What follows are the calculated work function, surface energy and band gap of 18 films that contain gallium. The method was PBE, and the program was the unnamed code.

```
crystal           crystal structure    film  work function (eV)  surface energy (J/m²)  band gap (eV)
Sc2Ta2GaAs(110)                F222  11.4 Å                3.62                  1.720            0.0
Al5GaAs6(100)                  C2/m   6.7 Å                4.53                  0.536            0.0
GaIn5Pt3(100)                 I-4m2   4.5 Å                4.28                  0.747            0.0
GaNi2As(010)                 Pmn2_1  10.9 Å                4.21                  1.639            0.0
Ga3Pd7(010)                    C2/m   4.1 Å                4.71                  1.346            0.0
GaInN2(010)                    R-3m   9.5 Å                4.70                  1.144            0.0
Sc3GaIn2N6(100)                C2/m   9.7 Å                4.24                  1.627            0.0
YTaGa6(100)                    I4mm  10.0 Å                3.94                  1.014            0.0
Al2GaPtRu2(100)                Cmmm   6.4 Å                4.77                  1.928            0.0
Li4GaNi5(110)                  P4/m  17.5 Å                3.39                  1.218            0.0
GaAg2Sn(11-20)                P-6m2   6.5 Å                4.26                  0.315            0.0
Ti2AlGa(110)                   Pmmm  11.6 Å                4.27                  1.627            0.0
La2AlGa3Ni2(100)               Cmmm   8.5 Å                3.73                  1.214            0.0
SrAl2GaSi(11-20)              P-3m1   6.3 Å                3.48                  0.730            0.0
GaCoCuAs(010)                Pmn2_1  17.3 Å                4.43                  1.479            0.0
GaIn4Bi3As2(100)              I-4m2   6.9 Å                4.23                  0.308            0.0
Ga3Ge2(10-11)                  R-3m  10.5 Å                4.09                  0.289            0.0
Mn2AlGa(110)                   Pmmm   8.7 Å                4.56                  1.523            0.0
```

Sorting the crystals by surface energy does not sort them by work function in any recognisable way. Al2GaPtRu2(100) has the highest surface energy in the table. The lowest belongs to Ga3Ge2(10-11).